**Band gap, effective electron mass and effective hole mass in crystals of space group Cm that contain sulfur**

Calculations with r2SCAN in VASP gave the band gap, effective electron mass and effective hole mass of 6 crystals of space group Cm that contain sulfur. The table shows the results. The crystal structures had been relaxed with PBE+D3(BJ) before these calculations. The formula alone gives the mean atomic mass. No calculation is needed for it.

```
crystal        band gap (eV)  electron mass (mₑ)  mean atomic mass (u)  hole mass (mₑ)
Hf2TiSnS8              0.591                 0.6                  65.0             0.7
Sn3Se4S2               0.842                 0.3                  81.8             0.6
Bi2Sb2Se3S3            0.653                 0.2                  99.5             0.6
Bi2Sb2TeSe2S3          0.627                 0.2                 104.3             0.3
HfPtSe3S               0.483                 0.5                 107.1             0.5
Bi2Sb2Te3S3            0.444                 0.1                 114.0             0.2
```

The effective hole mass tends to follow the effective electron mass. When the effective electron mass is larger, the effective hole mass is mostly larger. HfPtSe3S and Bi2Sb2Se3S3 go against this trend. HfPtSe3S has the larger effective electron mass of the two, 0.5 mₑ against 0.2 mₑ. Yet its effective hole mass is smaller: 0.5 mₑ against 0.6 mₑ.

Crystals that contain antimony number 3. On average their effective electron mass is 0.2 mₑ, against 0.5 mₑ for the others. Of all crystals here, Hf2TiSnS8 has the largest effective electron mass, with 0.6 mₑ. At the other end is Bi2Sb2Te3S3, with 0.1 mₑ.